This table presents the electron affinity, band gap, ionisation energy and energy above the bulk of 6 sheets that contain sulfur. The values were computed with rVV10 using VASP.

| crystal | form | electron affinity (eV) | band gap (eV) | ionisation energy (eV) | energy above the bulk (J/m²) |
|---|---|---|---|---|---|
| V2Pd3S8 | single layer | 5.238 | 1.7 | 6.94 | 0.5 |
| SiS2 | 2 layers | 5.243 | 1.3 | 6.59 | 0.4 |
| HfS2 | 3 layers | 5.270 | 1.2 | 6.52 | 0.4 |
| InS | single layer | 4.977 | 1.5 | 6.47 | 0.3 |
| AgBP2S6 | 3 layers | 4.673 | 1.1 | 5.81 | 0.3 |
| TiS3 | 2 layers | 5.218 | 0.3 | 5.54 | 0.4 |

The extremes of the band gap in this set are V2Pd3S8, at 1.7 eV, and TiS3, at 0.3 eV, the former being the largest and the latter the smallest. As a rule, those crystals whose ionisation energy is higher also have a band gap that is larger. Not every pair follows the trend. SiS2, whose ionisation energy is higher than that of InS (6.59 eV versus 6.47 eV), has a band gap of 1.3 eV, which is smaller than the 1.5 eV found for InS.